### Crystals that contain tungsten and their calculated effective electron mass, volume per atom and band gap

Below are calculated values of the effective electron mass, volume per atom and band gap for 8 crystals that contain tungsten, obtained with GFN1-xTB in tblite. The mean atomic mass is not a result of the calculations but follows directly from the formula.

```
crystal          electron mass (mₑ)  volume per atom (Å³)  band gap (eV)  mean atomic mass (u)
WSe2 (P6_3/mmc)                0.56                 18.85          1.350                 113.9
W3MoSe8 (Pmm2)                 0.68                 19.04          1.197                 106.6
WMoSe4 (P-3m1)                 1.11                 19.33          0.971                  99.3
WSeS (P6_3mc)                  0.62                 17.76          1.518                  98.3
W4TeS7 (P3m1)                  0.93                 17.26          0.793                  90.6
W2Mo2Se5S3 (Pm)                0.85                 18.49          1.277                  87.6
W3MoS8 (P-6m2)                 0.89                 17.14          0.815                  75.3
W3MoS8 (Imm2)                  0.83                 17.16          1.421                  75.3
```

Of all the crystals listed, WMoSe4 has the largest effective electron mass (1.11 mₑ) and WSe2 the smallest (0.56 mₑ). On the whole, crystals with a larger effective electron mass tend to have a smaller band gap, although the trend is not without exceptions. A counterexample is WMoSe4, whose effective electron mass (1.11 mₑ) is larger than that of W4TeS7 (0.93 mₑ) but whose band gap (0.971 eV) is larger than the value for W4TeS7 (0.793 eV). The 5 crystals that contain molybdenum have a mean effective electron mass of 0.87 mₑ, compared with 0.70 mₑ for the others.